### Computed density, longitudinal speed of sound and elastic constant C11 for crystals that contain silicon

Calculation setup: PET-OMAD-S, code UPET 0.3.1. The table gives density, longitudinal speed of sound and elastic constant C11 for 9 crystals that contain silicon.

| crystal | structure | density (g/cm³) | longitudinal speed of sound (km/s) | C11 (GPa) |
|---|---|---|---|---|
| WSi | WC type | 12.08 | 5.38 | 271 |
| ZrPt2Si2 | I4/mmm | 11.36 | 4.79 | 245 |
| LaIrSi3 | I4mm | 7.81 | 5.00 | 171 |
| VSiGe | I4mm | 6.29 | 7.04 | 240 |
| Si2Ge2SnC | I-4m2 | 4.89 | 5.19 | 117 |
| ZrSiGeC | P3m1 | 4.67 | 5.67 | 180 |
| MgSiGe | R3m | 3.53 | 5.47 | 120 |
| Si9Ge | R3m | 2.67 | 7.54 | 159 |
| CaMgSi | P4/nmm | 2.25 | 6.63 | 106 |

Density ranges from 2.25 g/cm³ for CaMgSi to 12.08 g/cm³ for WSi. Density tends to follow elastic constant C11: the entries with a higher elastic constant C11 mostly show a higher density.

Si9Ge goes against this: its elastic constant C11 is higher than that of Si2Ge2SnC (159 GPa against 117 GPa), yet its density is lower (2.67 g/cm³ against 4.89 g/cm³). For the 5 entries that contain germanium, the average density comes to 4.41 g/cm³, and for the remainder to 8.38 g/cm³.